### Calculated effective electron mass and band gap for crystals that contain oxygen

We calculate the effective electron mass and band gap of 13 crystals that contain oxygen with LAK in VASP 6.6.1 and collect the values in the table below. We take the crystal structures from an earlier relaxation with PBE. Calculations of this kind do not show whether all of these crystals can be made, and some of them exist only on paper.

| crystal | structure | electron mass (mₑ) | band gap (eV) |
|---|---|---|---|
| MgGeO3 | I4/mcm | 0.32 | 3.1 |
| ScAlGaInO6 | Cm | 0.36 | 3.6 |
| Zr2HfPb3O9 | Amm2 | 0.36 | 3.3 |
| ScAlGa2O6 | Cm | 0.37 | 3.6 |
| SiGeSn2O8 | P3 | 0.49 | 3.2 |
| YGaO3 | R-3c | 0.52 | 4.8 |
| RbKIn2B2P4H2O18 | P1 | 0.55 | 4.8 |
| Mg2ZrGeO6 | R3 | 0.60 | 4.7 |
| ScGaBi2O6 | R3 | 0.60 | 3.6 |
| La2ScAl3O9 | Cmmm | 0.98 | 2.7 |
| TiRuO3 | R3c | 1.43 | 0.7 |
| Ti2SnPb3O9 | Pm | 1.54 | 2.7 |
| Y2TaNbO8 | C2 | 2.98 | 4.2 |

The table reveals no clear link between the band gap and the effective electron mass.